# Crystals of space group P6/mmm, calculated elastic constant C11 and shear modulus

Below are elastic constant C11 and shear modulus for 11 crystals of space group P6/mmm. These are calculated values, obtained with PET-OMat-S in UPET.

```
crystal   C11 (GPa)  shear modulus (GPa)
Zr           162.58                43.01
MgGa6Co6     179.04                39.52
LaNi2Si3     181.16                54.86
ZrAg3B2      183.23                53.58
LuCo3Ag2     204.19                53.95
CaHfPd10     210.90                52.13
GdNi2Si3     223.76                70.19
CaZrNi10     246.63                75.26
Al2Mo        255.91                71.56
TaFe6Si6     278.98                89.02
YB2          333.20               147.29
```

In most cases, the crystal with the higher elastic constant C11 also has the higher shear modulus. An exception: CaHfPd10 has a higher elastic constant C11 than LaNi2Si3 (210.90 GPa against 181.16 GPa), yet its shear modulus of 52.13 GPa is lower than the 54.86 GPa of LaNi2Si3. The highest shear modulus is found for YB2, with 147.29 GPa. The lowest is found for MgGa6Co6, with 39.52 GPa.